SIESTA 5.4.2 calculations with WC supplied the volume per atom, density and effective electron mass of the 8 crystals of space group R3 that contain oxygen tabulated below.

```
crystal     volume per atom (Å³)  density (g/cm³)  electron mass (mₑ)
LiTaNbAgO6                 11.48              7.0                 1.3
KNaNb2O6                   12.66              4.5                 0.6
Hf2ZnCdO6                  12.13              8.6                 0.4
ScAlIn2O6                  11.46              5.8                 0.3
HfZn2SiO6                  10.00              7.2                 0.3
ScGaIn2O6                  11.85              6.2                 0.3
AlGa2InO6                  10.20              6.1                 0.2
ScGa2InO6                  11.02              6.0                 0.3
```

- Across these crystals, volumes per atom and densities vary without evident connection.
- Mean atomic mass in u, divided by volume per atom in Å³ and multiplied by 1.6605, gives the density in g/cm³.
- Hf2ZnCdO6 shows the highest density in the table (8.6 g/cm³), while KNaNb2O6 shows the lowest (4.5 g/cm³).

Some of these crystals exist only on paper, and calculations like these do not tell whether all of them can be made.